# Table of volume per atom and minimum direct gap for crystals that contain silicon

The table lists the volume per atom and minimum direct gap of 14 crystals that contain silicon, calculated with LDA in the unnamed code.

<table>
<tr><th>crystal</th><th>structure</th><th>volume per atom (Å³)</th><th>minimum direct gap (eV)</th></tr>
<tr><td>ZrSi5N8</td><td>I-4</td><td>10.3</td><td>3.364</td></tr>
<tr><td>SiS2</td><td>I-42d</td><td>20.7</td><td>2.710</td></tr>
<tr><td>TiSiC2</td><td>P6_3mc</td><td>11.3</td><td>0.943</td></tr>
<tr><td>SiGeN2O</td><td>P2_1</td><td>12.6</td><td>3.984</td></tr>
<tr><td>SiO2</td><td>P6_422</td><td>13.5</td><td>5.682</td></tr>
<tr><td>HfSiC2</td><td>P6_3mc</td><td>12.7</td><td>0.951</td></tr>
<tr><td>Si3Ge2</td><td>C2/m</td><td>20.6</td><td>0.657</td></tr>
<tr><td>CaSiF6</td><td>Fm-3m</td><td>14.5</td><td>7.438</td></tr>
<tr><td>SiO2</td><td>C222_1</td><td>14.6</td><td>5.555</td></tr>
<tr><td>ZrSi3O8</td><td>Cmmm</td><td>8.8</td><td>2.823</td></tr>
<tr><td>HfSi2GeSn2N8</td><td>Pm</td><td>13.3</td><td>1.653</td></tr>
<tr><td>SiC</td><td>zinc blende</td><td>10.1</td><td>4.532</td></tr>
<tr><td>SiC</td><td>P3m1</td><td>10.1</td><td>3.075</td></tr>
<tr><td>RuSi</td><td>P2_13</td><td>12.7</td><td>0.330</td></tr>
</table>

The largest minimum direct gap in the table belongs to CaSiF6, the smallest minimum direct gap to RuSi. No tendency connects the minimum direct gap with the volume per atom among these crystals. The mean minimum direct gap is 4.511 eV for the 4 crystals that contain oxygen and 2.565 eV for the others.

LDA usually gives volumes slightly smaller than measured, and hence densities slightly too high.